## Calculated change in volume per atom and distance to the site's neighbours for point defects in crystals that contain gallium

We calculated the change in volume per atom and distance to the site's neighbours of 13 point defects in crystals that contain gallium with PBE. The runs were done in CP2K. The table below collects the results.

\begin{tabular}{lrrrr}
\hline
crystal & crystal structure & defect & change in volume (\%) & mean distance to neighbours (Å) \\
\hline
GaAlAs2 & F-43m & 25\% Sn & 4.960 & 2.6825 \\
Al5Ga2 & R-3m & 5\% Pb & 6.834 & 3.2422 \\
Ga3In2As4P & I-4m2 & 25\% Se & 4.422 & 2.6876 \\
GaInAs2 & P-4m2 & 25\% Ge, +1.5\% biaxial strain in the (001) plane & 1.092 & 2.5832 \\
Al2GaInSb4 & Pm & Hg-doped, cell of 32 atoms & 0.762 & 2.8276 \\
GaAs & wurtzite & 25\% C & -13.461 & 2.1710 \\
YGa3N4 & P3m1 & Si-doped, cell of 32 atoms & -0.612 & 1.8161 \\
Ga4SbAs3 & R3m & 6.25\% Sn & 2.476 & 2.7516 \\
Al2GaInSe6 & Cm & 25\% Ge & 1.187 & 2.5423 \\
AlGa3As2P2 & Pmm2 & 16.7\% Cd & 2.550 & 2.5986 \\
GaInSbP & Pmm2 & 25\% Hf & -0.302 & 2.6746 \\
Al2Ga2InP5 & Imm2 & 25\% Si & -0.879 & 2.3179 \\
GaP & zinc blende & Si-doped, cell of 32 atoms & 0.397 & 2.3921 \\
\hline
\end{tabular}

Among these crystals, the distance to the site's neighbours is largest for Al5Ga2 with 5% Pb (3.2422 Å). It is smallest for Si-doped YGa3N4 (1.8161 Å). Crystals with a larger change in volume per atom tend to have a larger distance to the site's neighbours. The trend is not strict. AlGa3As2P2 with 16.7% Cd and Hg-doped Al2GaInSb4 form an exception. AlGa3As2P2 with 16.7% Cd leads in change in volume per atom, with 2.550 % against 0.762 %. Its distance to the site's neighbours is smaller nonetheless, with 2.5986 Å against 2.8276 Å.